Below are band gap and mean nearest-neighbour distance for 18 sheets that contain bismuth. The values come from r2SCAN+D3(BJ) calculations run in the unnamed plane-wave code.

| crystal | form | band gap (eV) | mean nearest-neighbour distance (Å) |
|---|---|---|---|
| Bi4Sb2Te9 | 2 layers | 0.8 | 3.052 |
| Bi2TeSe2 | single layer | 1.5 | 2.938 |
| Bi4SeS5 | single layer | 1.6 | 2.603 |
| Bi2S2O | 2 layers | 0.9 | 2.493 |
| Bi3SbTe6 | 3 layers | 0.7 | 3.056 |
| SiBiTe3 | single layer | 1.7 | 2.605 |
| ScBiTe3 | single layer | 1.6 | 2.961 |
| BiBrO | 3 layers | 2.6 | 2.607 |
| BiSbTe3 | single layer | 1.0 | 3.052 |
| Bi5SbTe9 | single layer | 1.1 | 3.068 |
| NbIr2BiS8 | single layer | 0.4 | 2.417 |
| BiSe2 | 2 layers | 1.2 | 2.574 |
| BiSbS2I2 | 2 layers | 2.0 | 2.743 |
| GaBiTe3 | single layer | 0.2 | 2.914 |
| LuBiS2O | 2 layers | 0.8 | 2.438 |
| Bi2Se3 | 2 layers | 1.3 | 2.753 |
| AgBiP2Se6 | single layer | 1.9 | 2.328 |
| ScBiTeSe2 | single layer | 1.1 | 2.835 |

3.068 Å for Bi5SbTe9 is the largest mean nearest-neighbour distance listed. The smallest is 2.328 Å, for AgBiP2Se6. In this table, mean nearest-neighbour distance and band gap show no clear relation. Similar mean nearest-neighbour distance does not mean similar band gap. For Bi2TeSe2 and GaBiTe3, the mean nearest-neighbour distance is 2.938 Å and 2.914 Å, the band gap 1.5 eV and 0.2 eV.